### Mean nearest-neighbour distance and band gap of crystals of space group Fm-3m that contain fluorine

The table below holds calculated values of mean nearest-neighbour distance and band gap for 11 crystals of space group Fm-3m that contain fluorine. All of them come from r2SCAN runs in VASP.

| crystal | mean nearest-neighbour distance (Å) | band gap (eV) |
|---|---|---|
| K2AgSbF6 | 2.39 | 2.30 |
| NaPF6 | 1.69 | 8.40 |
| Rb2SnF6 | 2.22 | 6.55 |
| Cs2SnF6 | 2.26 | 6.69 |
| Cs2RbYF6 | 2.46 | 7.22 |
| Cs2KCrF6 | 2.24 | 3.56 |
| Cs2NiF6 | 2.10 | 2.36 |
| Cs2PtF6 | 2.23 | 3.20 |
| Li3InF6 | 2.11 | 5.89 |
| NaTl2RhF6 | 2.22 | 2.36 |
| Cs2PdF6 | 2.21 | 2.71 |

Across these crystals, the band gap does not follow the mean nearest-neighbour distance in any clear way. Of all entries, Cs2RbYF6 reaches the largest mean nearest-neighbour distance (2.46 Å), while NaPF6 stays at the smallest (1.69 Å).